Overview of distance to the site's neighbours, change in volume per atom and maximum gap near the Fermi level in antimony-doped crystals that contain germanium

This table collects 16 antimony-doped crystals that contain germanium. Their distance to the site's neighbours, change in volume per atom and maximum gap near the Fermi level were calculated with the unnamed plane-wave code at the PBEsol level.

| crystal | crystal structure | defect | mean distance to neighbours (Å) | change in volume (%) | max. gap near the Fermi level (eV) |
|---|---|---|---|---|---|
| Si2GeO6 | C2 | Sb-doped, cell of 36 atoms | 1.9689 | 3.326 | 2.36 |
| Si2Ge3SnN8 | R3m | Sb-doped, cell of 28 atoms | 2.1032 | 4.760 | 1.94 |
| ScNbGe2O8 | I-4 | Sb-doped, cell of 24 atoms | 2.0666 | 4.935 | 1.73 |
| Ge2SnO6 | C2/c | Sb-doped, cell of 36 atoms | 2.1098 | 0.833 | 1.66 |
| SiGeSn2O8 | P2 | Sb-doped, cell of 48 atoms | 1.9908 | 2.830 | 1.64 |
| GeBi2O5 | Cmc2_1 | Sb-doped, cell of 32 atoms | 1.9927 | 3.022 | 1.26 |
| Ca4GeN4 | P2_1/c | Sb-doped, cell of 36 atoms | 2.0173 | 2.539 | 1.20 |
| SiGe3Sn2N8 | Cm | Sb-doped, cell of 28 atoms | 2.0984 | 3.707 | 0.71 |
| Ge3Sn3N8 | Pm | Sb-doped, cell of 28 atoms | 2.0315 | 3.167 | 0.49 |
| Si5Ge6Sn | C2 | Sb-doped, cell of 48 atoms | 2.6468 | 0.025 | 0.42 |
| SiGe | zinc blende | Sb-doped, cell of 32 atoms | 2.5771 | 1.171 | 0.37 |
| Si2Ge | Cm | Sb-doped, cell of 24 atoms | 2.5763 | 1.490 | 0.33 |
| Si3Ge | Cm | Sb-doped, cell of 24 atoms | 2.5811 | 2.039 | 0.33 |
| Si3Ge5Sn2 | C2 | Sb-doped, cell of 30 atoms | 2.6546 | 2.909 | 0.31 |
| CsGeBr3 | R3m | Sb-doped, cell of 35 atoms | 2.8016 | -0.347 | 0.26 |
| GeNi2O4 | spinel | Sb-doped, cell of 28 atoms | 2.2383 | 5.623 | 0.20 |

On the whole, maximum gap near the Fermi level and distance to the site's neighbours move in opposite directions here: a larger maximum gap near the Fermi level usually comes with a smaller distance to the site's neighbours. The trend does not hold for Sb-doped Si2Ge3SnN8 and Sb-doped GeBi2O5. Sb-doped Si2Ge3SnN8 has a larger maximum gap near the Fermi level than Sb-doped GeBi2O5 (1.94 eV and 1.26 eV). Its distance to the site's neighbours of 2.1032 Å is still larger than the 1.9927 Å of Sb-doped GeBi2O5. Grouping the rows helps here: the crystals that contain oxygen, 6 in all, have a mean maximum gap near the Fermi level of 1.47 eV, and the others have a mean of 0.64 eV. Of all entries, Sb-doped GeNi2O4 has the smallest maximum gap near the Fermi level and Sb-doped Si2GeO6 the largest, at 0.20 eV and 2.36 eV respectively.